Minimum direct gap, density and volume per atom of crystals of space group Cm

For 11 crystals of space group Cm, the table reports minimum direct gap, density and volume per atom as obtained from calculations with PBE. These calculations were carried out in VASP.

```json
[
  {"crystal": "ZnBe5O6", "minimum direct gap (eV)": 4.1, "density (g/cm³)": 3.65, "volume per atom (Å³)": 7.8},
  {"crystal": "Mg3BeO4", "minimum direct gap (eV)": 3.7, "density (g/cm³)": 2.80, "volume per atom (Å³)": 10.8},
  {"crystal": "Ca3Ti2SnO9", "minimum direct gap (eV)": 3.0, "density (g/cm³)": 3.99, "volume per atom (Å³)": 13.3},
  {"crystal": "ScIn3N4", "minimum direct gap (eV)": 0.7, "density (g/cm³)": 5.89, "volume per atom (Å³)": 15.7},
  {"crystal": "La3YO6", "minimum direct gap (eV)": 4.0, "density (g/cm³)": 6.27, "volume per atom (Å³)": 15.9},
  {"crystal": "Rb6AlInO6", "minimum direct gap (eV)": 1.9, "density (g/cm³)": 4.07, "volume per atom (Å³)": 21.9},
  {"crystal": "Al3Ga2As2P3", "minimum direct gap (eV)": 1.7, "density (g/cm³)": 3.51, "volume per atom (Å³)": 21.9},
  {"crystal": "GeSnS2", "minimum direct gap (eV)": 0.3, "density (g/cm³)": 4.55, "volume per atom (Å³)": 23.3},
  {"crystal": "Zn6Te5S", "minimum direct gap (eV)": 0.7, "density (g/cm³)": 5.28, "volume per atom (Å³)": 27.9},
  {"crystal": "Cd6Se5S", "minimum direct gap (eV)": 0.5, "density (g/cm³)": 5.23, "volume per atom (Å³)": 29.2},
  {"crystal": "ScSb3Te3Se3", "minimum direct gap (eV)": 0.9, "density (g/cm³)": 5.13, "volume per atom (Å³)": 33.4}
]
```

Across the table, the volume per atom is largest for ScSb3Te3Se3 and smallest for ZnBe5O6. The two values are 33.4 Å³ and 7.8 Å³. In most cases, a larger volume per atom goes with a smaller minimum direct gap.

A counterexample is found in ScSb3Te3Se3 and GeSnS2. With 33.4 Å³ against 23.3 Å³, ScSb3Te3Se3 has the larger volume per atom. With 0.9 eV against 0.3 eV, its minimum direct gap is still larger than that of GeSnS2. Another exception involves Rb6AlInO6 and ScIn3N4. Here Rb6AlInO6 has a larger volume per atom, 21.9 Å³ versus 15.7 Å³. Its minimum direct gap of 1.9 eV is still larger than the 0.7 eV of ScIn3N4. Averaged over the 5 crystals that contain oxygen, the volume per atom is 13.9 Å³. For the rest of the table the mean is 25.2 Å³. A similar volume per atom does not imply a similar minimum direct gap. ScIn3N4 and La3YO6 have volumes per atom of 15.7 Å³ and 15.9 Å³ but minimum direct gaps of 0.7 eV and 4.0 eV.